# Calculated formation energy and volume per atom of crystals of space group C2/c

This section records the formation energy and volume per atom calculated for 17 crystals of space group C2/c. All values came from MACE-MPA-0 calculations carried out in MACE.

| crystal | formation energy (eV/atom) | volume per atom (Å³) |
|---|---|---|
| Pb3Te2Se | −0.469 | 33.692 |
| Al2AuBi2 | −0.048 | 24.517 |
| K2SiO3 | −2.229 | 18.945 |
| PdP2 | −0.442 | 17.097 |
| AuO | −0.166 | 16.779 |
| CoNiRuGe6 | −0.154 | 16.083 |
| NiP2 | −0.374 | 14.738 |
| Al2Ni | −0.366 | 13.292 |
| Co2NiSi6 | −0.469 | 13.076 |
| Sc2GeO5 | −3.038 | 13.034 |
| ZrTa2C3 | −0.764 | 11.715 |
| FeNi | −0.007 | 11.443 |
| ScTaO4 | −3.304 | 11.369 |
| Si2GeO6 | −2.500 | 11.330 |
| FeCo3 | 0.026 | 11.242 |
| Ta3WC4 | −0.441 | 11.014 |
| Li2PdO2 | −1.190 | 10.989 |

The formation energy and the volume per atom did not appear to be related in any clear way for these crystals. No crystal in the table exceeded Pb3Te2Se in volume per atom (33.692 Å³), and none fell below Li2PdO2 (10.989 Å³).